**Change in volume per atom, distance to the site's neighbours and substitution energy of indium-doped crystals that contain carbon**

For 11 indium-doped crystals that contain carbon, the change in volume per atom, distance to the site's neighbours and substitution energy were obtained from MACE-MPA-0 calculations carried out with MACE 0.3.16, and the results are collected in the following table.

```
crystal   crystal structure                      defect  change in volume (%)  mean distance to neighbours (Å)  substitution energy (eV)
Si3C                     Pm  In-doped, cell of 24 atoms                  4.22                             2.29                     0.706
SiC             zinc blende  In-doped, cell of 32 atoms                  3.04                             2.14                     3.107
TaSiC2               P6_3mc  In-doped, cell of 32 atoms                  1.36                             2.23                     1.758
Ge3C                    R3m  In-doped, cell of 48 atoms                  0.78                             2.31                     0.008
TiSiC2                 P3m1  In-doped, cell of 36 atoms                  1.12                             2.21                     2.871
Ti3GeC2            P6_3/mmc  In-doped, cell of 48 atoms                  1.12                             2.97                     0.748
SnGeSiC              P6_3mc  In-doped, cell of 32 atoms                  1.14                             2.61                     0.938
Si7C                   Pmm2  In-doped, cell of 32 atoms                  5.85                             2.60                    -0.373
MoSiC2                P-4m2  In-doped, cell of 32 atoms                  1.33                             2.22                     0.812
KAgMo2C2              P-6m2  In-doped, cell of 24 atoms                  0.33                             3.06                    -0.633
SiGe6C                 P3m1  In-doped, cell of 32 atoms                  1.54                             2.57                     0.939
```

Among the crystals in the table, In-doped SiC has the highest substitution energy, at 3.107 eV, while In-doped KAgMo2C2 has the lowest, at -0.633 eV. A larger distance to the site's neighbours is usually accompanied by a lower substitution energy in this table. Not every pair follows the trend. In-doped SnGeSiC, whose distance to the site's neighbours is larger than that of In-doped Si3C (2.61 Å versus 2.29 Å), has a substitution energy of 0.938 eV, which is higher than the 0.706 eV found for In-doped Si3C. Averaged over the 8 crystals that contain silicon, the substitution energy is 1.345 eV. For the remaining crystals the average is 0.041 eV. Although the distance to the site's neighbours of In-doped TiSiC2 (2.21 Å) is close to that of In-doped MoSiC2 (2.22 Å), the two differ markedly in substitution energy, with 2.871 eV and 0.812 eV. The defects are neutral, and their energies refer to atoms exchanged with the pure elements.